The table below lists the ionisation energy, minimum direct gap and electron affinity of 12 films with (010) faces, which I calculated with HSE06@PBE in GPAW 26.7.0. The geometries came from an earlier relaxation with PBEsol.

```
crystal	crystal structure	film	ionisation energy (eV)	minimum direct gap (eV)	electron affinity (eV)
SrCl2(010)	Pnnm	16.6 Å	8.57	6.4	2.2
CaC2(010)	C2/c	6.1 Å	5.78	3.2	2.6
CdPbO2(010)	P2_1/m	8.0 Å	6.02	3.3	2.9
LiC(010)	Immm	16.9 Å	7.18	4.1	3.2
Li2TaNbO6(010)	Amm2	13.1 Å	8.88	5.4	3.5
Ga3SbAs2(010)	Cc	10.7 Å	5.03	1.4	3.7
Ge2TeS(010)	Cm	4.0 Å	5.16	1.6	3.7
GaInAsP(010)	Cm	8.1 Å	5.49	2.0	3.7
Al3InAs4(010)	Cm	8.2 Å	5.65	2.2	3.9
SiO2(010)	Pna2_1	7.1 Å	9.36	5.5	3.9
Cd3Se2S(010)	Imm2	6.4 Å	6.31	2.4	3.9
GeSnO4(010)	Cmmm	13.1 Å	8.79	2.6	6.3
```

The ionisation energy ranged from 5.03 eV for Ga3SbAs2(010) up to 9.36 eV for SiO2(010). Crystals with a larger minimum direct gap mostly had a higher ionisation energy as well. SrCl2(010) and Li2TaNbO6(010) did not fit this. The minimum direct gap of SrCl2(010) was larger (6.4 eV against 5.4 eV), but its ionisation energy was lower, 8.57 eV against 8.88 eV. The 4 crystals that contain oxygen had a mean ionisation energy of 8.26 eV, against 6.15 eV for the rest.